**Crystals that contain indium: minimum optical phonon frequency, density and mean nearest-neighbour distance**

Using CP2K 2026.2 with optB88-vdW, the minimum optical phonon frequency, density and mean nearest-neighbour distance were calculated for 9 crystals that contain indium. The table below shows what came out.

\begin{tabular}{lrrr}
\hline
crystal & min. optical phonon at Γ (cm⁻¹) & density (g/cm³) & mean nearest-neighbour distance (Å) \\
\hline
InBSb2 (R3m) & 38.38 & 5.6 & 2.4726 \\
GaInSe2 (P6\_3mc) & -31.41 & 5.0 & 2.6076 \\
In4BiSb3 (P-43m) & 21.89 & 5.6 & 2.9055 \\
AlInAsP (R3m) & 65.70 & 4.1 & 2.5014 \\
GaInAu2S4 (I-4) & -34.79 & 6.3 & 2.4097 \\
InCuO2 (R-3m) & 120.13 & 6.1 & 1.9503 \\
GaInSbP (R3m) & 65.07 & 4.9 & 2.5247 \\
InTlSe2 (I4/mcm) & 15.08 & 6.8 & 2.8766 \\
InPbAsI2 (P-6m2) & -107.47 & 5.0 & 3.0260 \\
\hline
\end{tabular}

Sorting the crystals by minimum optical phonon frequency does not bring any order into the density. In this table, the two properties are not clearly related. The crystal with the highest density is InTlSe2 (6.8 g/cm³), and the one with the lowest density is AlInAsP (4.1 g/cm³).

A negative value in this phonon table should not be read as a real frequency below zero. It marks an imaginary frequency, which shows that the structure is not stable in this form. Calculations of this kind do not tell us whether all of these crystals can actually be made. Some of them exist only on paper.